Calculated effective hole mass, effective electron mass and band gap for crystals that contain oxygen

I ran SCAN calculations in GPAW 26.7.0 for 6 crystals that contain oxygen. The table gives their effective hole mass, effective electron mass and band gap. The geometries come from an earlier relaxation with r2SCAN. That is not the method behind the values here.

| crystal | structure | hole mass (mₑ) | electron mass (mₑ) | band gap (eV) |
|---|---|---|---|---|
| KBrO3 | R3m | 1.6 | 0.659 | 4.1 |
| ZrHf2O6 | P-3m1 | 0.7 | 1.059 | 4.1 |
| Si3SnO8 | P3m1 | 2.2 | 0.786 | 3.9 |
| Ge2N2O | Cmc2_1 | 1.4 | 0.313 | 3.3 |
| Si2N2O | Cmc2_1 | 2.4 | 0.465 | 5.6 |
| ZnCdO2 | P3m1 | 0.2 | 0.083 | 0.3 |

The band gap ranges from 0.3 eV for ZnCdO2 to 5.6 eV for Si2N2O. Crystals with a larger band gap mostly have a larger effective hole mass as well. It is a tendency, not a strict rule. Compare ZrHf2O6 with Si3SnO8. ZrHf2O6 has the larger band gap of the two, 4.1 eV against 3.9 eV. Its effective hole mass is still smaller, 0.7 mₑ against 2.2 mₑ.